### Results for point defects in crystals that contain antimony: maximum atomic spin moment and density of states near the Fermi level

LDA calculations in CP2K give the maximum atomic spin moment and density of states near the Fermi level shown below for 7 point defects in crystals that contain antimony. Structures were relaxed beforehand with PBEsol.

```
crystal,crystal structure,defect,max. spin moment of an atom (μB),DOS within 0.4 eV of the Fermi level (states/eV per atom)
NiSbSe,P2_13,"Cr-doped, cell of 24 atoms",0.000,0.558
VSbO4,I-4m2,"O vacancy (next to 1 Sb and 2 V), cell of 23 atoms",1.423,0.380
Na2Mn2SbAs,P4mm,"Sn-doped, cell of 24 atoms",2.628,0.685
Mn2CoNiSb2,R3m,"Pb-doped, cell of 24 atoms",3.716,0.491
Mn2Cu2SbAs,P4mm,"As-on-Sb antisite, cell of 24 atoms",3.751,0.402
MnNiSb,half-Heusler,12.5% Ge,3.905,0.302
MnCuSb,I-4m2,"Pb-doped, cell of 24 atoms",4.218,0.343
```

Pb-doped MnCuSb shows the largest maximum atomic spin moment here (4.218 μB), while Cr-doped NiSbSe shows the smallest (0.000 μB). Broadly, a crystal with a larger maximum atomic spin moment has a lower density of states near the Fermi level. This does not hold for Pb-doped Mn2CoNiSb2 and the O vacancy in VSbO4. Although Pb-doped Mn2CoNiSb2 has the larger maximum atomic spin moment (3.716 μB against 1.423 μB), its density of states near the Fermi level of 0.491 states/eV per atom is higher than the 0.380 states/eV per atom of the O vacancy in VSbO4.